## Results for crystals of space group P-4m2 that contain gold: shear modulus and lattice parameter a

The table lists the shear modulus and lattice parameter a of 9 crystals of space group P-4m2 that contain gold, calculated with MACE-MPA-0 in MACE.

```
crystal     shear modulus (GPa)  a (Å)
InAu2Sn2Sb                 7.49   4.79
In2Au2SnSb                 8.56   4.76
GaAu2Sn2Sb                 5.15   4.71
InAuSb2                    7.40   4.61
AlIn2AuSb4                13.71   4.56
Mn2Au3Rh3                 60.67   3.98
Mn2Au3Ir3                 66.46   3.97
Mn2Ni3Au3                 52.35   3.85
Fe2Ni3Au3                 51.15   3.81
```

The shear modulus ranges from 5.15 GPa for GaAu2Sn2Sb to 66.46 GPa for Mn2Au3Ir3. Crystals with a larger lattice parameter a mostly have a lower shear modulus.

Compare InAu2Sn2Sb and GaAu2Sn2Sb. The lattice parameter a is 4.79 Å for InAu2Sn2Sb and 4.71 Å for GaAu2Sn2Sb, and the shear modulus is 7.49 GPa for InAu2Sn2Sb and 5.15 GPa for GaAu2Sn2Sb. The crystal with the larger lattice parameter a thus has the higher shear modulus, against the tendency. For the 5 crystals that contain antimony, the mean shear modulus is 8.46 GPa, compared with 57.66 GPa for the others.